## Longitudinal speed of sound and lattice parameter b for a set of crystals of space group Pmc2_1

For 11 crystals of space group Pmc2_1 we calculated the longitudinal speed of sound and lattice parameter b with PBE, using VASP 6.6.1, and collected the results in the table below.

| crystal | longitudinal speed of sound (km/s) | b (Å) |
|---|---|---|
| ZnCdTe2 | 3.3 | 7.8439 |
| ZnCdSe2 | 3.8 | 7.3322 |
| MgZnSe2 | 4.3 | 7.2058 |
| CdZnS2 | 4.6 | 6.9970 |
| In2PN | 4.9 | 6.7433 |
| Al2SbAs | 5.1 | 7.3041 |
| SrMgC2O6 | 5.4 | 6.6489 |
| NiIrSi2 | 5.5 | 5.9783 |
| Ti2NiPtSi2 | 6.3 | 7.2288 |
| Ga2PN | 6.4 | 6.1585 |
| Al2PN | 8.8 | 6.0770 |

- The lattice parameter b and the longitudinal speed of sound mostly move in opposite directions: a larger lattice parameter b usually comes with a lower longitudinal speed of sound.
- Compare Ti2NiPtSi2 with In2PN. Although Ti2NiPtSi2 has the larger lattice parameter b (7.2288 Å, against 6.7433 Å), its longitudinal speed of sound of 6.3 km/s is higher than the 4.9 km/s of In2PN.
- The 4 crystals that contain zinc have a mean longitudinal speed of sound of 4.0 km/s. The others have a mean of 6.1 km/s.
- The longitudinal speed of sound ranges from 3.3 km/s for ZnCdTe2 to 8.8 km/s for Al2PN.
- Down one group of the periodic table, with everything else unchanged, the longitudinal speed of sound falls step by step: Al2PN 8.8 km/s, Ga2PN 6.4 km/s, In2PN 4.9 km/s.